## The electron affinity, ionisation energy and band gap of films that contain nitrogen from calculation

All values in the table were calculated with HSEsol in VASP 6.6.1 and give the electron affinity, ionisation energy and band gap of 12 films that contain nitrogen. The structures had been relaxed with r2SCAN before these calculations.

| crystal | crystal structure | film | electron affinity (eV) | ionisation energy (eV) | band gap (eV) |
|---|---|---|---|---|---|
| BN(10-10) | wurtzite | 4.4 Å | 0.92 | 6.56 | 5.6 |
| YSc2InN4(100) | I4/mmm | 4.6 Å | 2.00 | 4.13 | 2.1 |
| AlBN2(11-20) | P3m1 | 5.7 Å | 2.36 | 5.94 | 3.6 |
| Hf2N2O(100) | C2/m | 17.7 Å | 2.61 | 5.60 | 3.0 |
| ScAl2InN4(11-20) | P3m1 | 6.6 Å | 2.96 | 5.60 | 2.6 |
| Sc5GaN6(010) | C2/m | 4.7 Å | 3.08 | 3.46 | 0.4 |
| ZnSiN2(11-20) | P3m1 | 9.1 Å | 3.59 | 5.90 | 2.3 |
| YWN3(001) | C2/c | 11.6 Å | 3.71 | 6.28 | 2.6 |
| ScIn2N3(100) | Cmc2_1 | 16.0 Å | 4.04 | 6.20 | 2.2 |
| Al3AsPN(11-20) | P3m1 | 5.5 Å | 4.38 | 5.75 | 1.4 |
| InN(10-10) | wurtzite | 9.3 Å | 4.78 | 5.76 | 1.0 |
| Sn3N4(0001) | P6_3/m | 8.6 Å | 5.54 | 6.49 | 1.0 |

Among these crystals, Sn3N4(0001) has the largest electron affinity, at 5.54 eV, and BN(10-10) the smallest electron affinity, at 0.92 eV. Crystals with a larger electron affinity tend to have a smaller band gap. Against this tendency, YWN3(001) has a larger electron affinity than YSc2InN4(100) (3.71 eV and 2.00 eV) and still a larger band gap (2.6 eV and 2.1 eV).